Computed longitudinal speed of sound, product of resistivity and mean free path and elastic constant C44 of selected crystals of two elements

We report calculated longitudinal speed of sound, product of resistivity and mean free path and elastic constant C44 for 7 crystals of two elements. Calculations used PBE in VASP 6.6.1.

| crystal | structure | longitudinal speed of sound (km/s) | resistivity × mean free path (×10⁻¹⁶ Ω m²) | C44 (GPa) |
|---|---|---|---|---|
| Ni3Ge | Cu3Au type | 5.8 | 26.7 | 105 |
| Ag3Pt | Cu3Au type | 3.7 | 10.7 | 51 |
| Zr2Zn | I4/mmm | 4.7 | 10.3 | 67 |
| TaCo3 | Cu3Au type | 5.9 | 9.8 | 174 |
| LiPb | CsCl type | 2.5 | 8.6 | 15 |
| NbMo2 | I4/mmm | 6.1 | 8.3 | 81 |
| ScRu | CsCl type | 5.4 | 6.4 | 44 |

The data show a general trend of elastic constant C44 rising with longitudinal speed of sound. Compared with Ni3Ge, NbMo2 has a higher longitudinal speed of sound (6.1 km/s against 5.8 km/s), while its elastic constant C44 is lower (81 GPa against 105 GPa).

Among the listed crystals, longitudinal speed of sound is highest for NbMo2 (6.1 km/s) and lowest for LiPb (2.5 km/s). Despite similar longitudinal speed of sound (5.8 km/s for Ni3Ge, 5.9 km/s for TaCo3), the elastic constant C44 differs markedly: 105 GPa against 174 GPa.